## Results for crystals that contain oxygen: minimum direct gaps

This entry records the minimum direct gaps of 18 crystals that contain oxygen. The values came from PBE0@PBE calculations run in GPAW 26.7.0. The calculations started from structures already relaxed with PBEsol. Mean atomic masses were taken from the formulas, not from the calculations.

```
crystal,mean atomic mass (u),minimum direct gap (eV)
SiO2 (fluorite),20,4.39
SiGeO4 (P321),27,6.61
SiGeO4 (Pmn2_1),27,5.62
Si3SnO8 (Pmmm),28,5.82
NaLiNb2O6 (R3),31,5.79
LiIO4 (I4_1/a),33,4.41
Al2GeSnO6 (R3),34,3.76
Mg2Pd3O8 (P6_3mc),38,3.21
LaAlO3 (I4/mcm),43,6.06
LaYNb2O8 (C2),45,6.45
WMoO6 (Cmm2),47,3.33
LaAl2BiO6 (I-42m),50,4.83
Y2WO6 (Ccce),51,5.33
Lu2AlGaO6 (R3),54,6.69
La4Zr2HfO12 (R-3),58,6.74
BaPb2As2O8 (P1),64,5.74
GePb2O6 (C2),65,2.09
SrHf2PbO6 (P4/mmm),75,5.36
```

At the top of the range for minimum direct gap stood La4Zr2HfO12 with 6.74 eV, and at the bottom stood GePb2O6 with 2.09 eV. The mean atomic mass and the minimum direct gap did not follow each other in any clear way here. BaPb2As2O8 and GePb2O6 had nearly the same mean atomic mass (64 u and 65 u) but clearly different values of minimum direct gap (5.74 eV and 2.09 eV).